Below are band gap, mean nearest-neighbour distance and density of 6 crystals of space group I4/mmm that contain carbon, calculated with rSCAN using GPAW 26.7.0.

```
crystal  band gap (eV)  mean nearest-neighbour distance (Å)  density (g/cm³)
Hf2TaC3           0.00                               2.2548             13.3
Hf2TiC3           0.00                               2.2221             10.4
BaC2              1.89                               1.8359              3.9
SrC2              1.98                               1.7594              3.3
Li2CN2            4.02                               1.5625              1.5
MgC2              1.97                               1.5615              2.2
```

Mean nearest-neighbour distance ranges from 1.5615 Å for MgC2 up to 2.2548 Å for Hf2TaC3. On the whole, mean nearest-neighbour distance follows density: where the density is higher, the mean nearest-neighbour distance tends to be larger. MgC2 and Li2CN2 go against this: MgC2 has the higher density of the two (2.2 g/cm³ against 1.5 g/cm³), yet its mean nearest-neighbour distance is smaller, 1.5615 Å against 1.5625 Å.